Calculated band gaps for crystals that contain titanium

For 18 crystals that contain titanium, the band gaps were calculated with HSE06+D3(BJ) using the unnamed code, and the results are given below. The crystal structures had been relaxed with PBEsol before these calculations. The mean atomic mass is taken from the formula, so it is not an output of the calculations.

| crystal | structure | mean atomic mass (u) | band gap (eV) |
|---|---|---|---|
| TiBr2 | fluorite | 69 | 2.96 |
| Ba2TiSnO6 | Amm2 | 54 | 3.92 |
| HfTiO4 | P-4m2 | 48 | 3.97 |
| BaTiO3 | cubic perovskite | 47 | 3.27 |
| BaSrZrTiO6 | F-43m | 46 | 3.95 |
| Sr2TiSnO6 | Fm-3m | 44 | 4.90 |
| BaSrTi2O6 | Fm-3m | 42 | 3.32 |
| Sr2ZrTiO6 | Fm-3m | 41 | 4.01 |
| TiCl2 | fluorite | 40 | 3.20 |
| TiSnO4 | Cmmm | 38 | 3.42 |
| BaCaTi2O6 | P4/mmm | 37 | 3.33 |
| SrTiO3 | I4/mcm | 37 | 3.47 |
| Ti2GeSnO8 | Pmmm | 35 | 3.05 |
| ZrTiO4 | Pmn2_1 | 34 | 4.99 |
| TiGeO4 | Pmmm | 31 | 3.13 |
| TiSiC2 | R3m | 25 | 2.06 |
| MgTiO3 | R-3 | 24 | 5.34 |
| TiH2 | I4/mmm | 17 | 0.00 |

For these crystals, knowing the mean atomic mass says little about the band gap. Taking the 14 crystals that contain oxygen separately, their mean band gap is 3.86 eV, compared with 2.06 eV for the remaining crystals. Among these crystals, the band gap is largest for MgTiO3 (5.34 eV) and smallest for TiH2 (0.00 eV).